Band gap, ionisation energy and electron affinity in a set of single layers

We calculated the band gap, ionisation energy and electron affinity of 12 single layers with PW91, using GPAW 26.7.0, and the results are collected in the table. Before these calculations, the structures had been relaxed with a different method, PBE.

```
crystal       band gap (eV)  ionisation energy (eV)  electron affinity (eV)
Nb2InBiSe4S4            0.4                     5.8                    5.37
InBiTe2Se               0.4                     5.4                    4.98
Ge2SnSb6Te12            0.7                     5.0                    4.29
Ge2NCl                  0.7                     4.8                    4.08
SnBiSbTe4               0.7                     5.1                    4.46
Ge2BrN                  0.7                     4.9                    4.18
Ge2IN                   0.9                     5.2                    4.30
Ge4TeSe3                1.0                     4.5                    3.44
Sb2S3                   1.2                     5.6                    4.36
GaInSe2                 1.4                     5.7                    4.24
Pt3Se2S4                1.6                     6.1                    4.56
GeO                     2.0                     5.2                    3.23
```

The electron affinity and the ionisation energy tend to move together. A larger electron affinity usually comes with a higher ionisation energy, but not in every case. The tendency does not always hold. For SnBiSbTe4 the electron affinity is 4.46 eV, for GaInSe2 it is 4.24 eV. The ionisation energy of SnBiSbTe4 is 5.1 eV, which is lower than the 5.7 eV of GaInSe2. Ge2BrN and GeO also fail to follow the pattern. The values 4.18 eV and 3.23 eV give Ge2BrN the larger electron affinity, but Ge2BrN reaches an ionisation energy of 4.9 eV, which is lower than the 5.2 eV of GeO. If we separate out the 3 crystals that contain sulfur, their mean ionisation energy is 5.8 eV, against 5.1 eV for the rest. Of all the crystals listed, Pt3Se2S4 has the highest ionisation energy (6.1 eV) and Ge4TeSe3 the lowest (4.5 eV).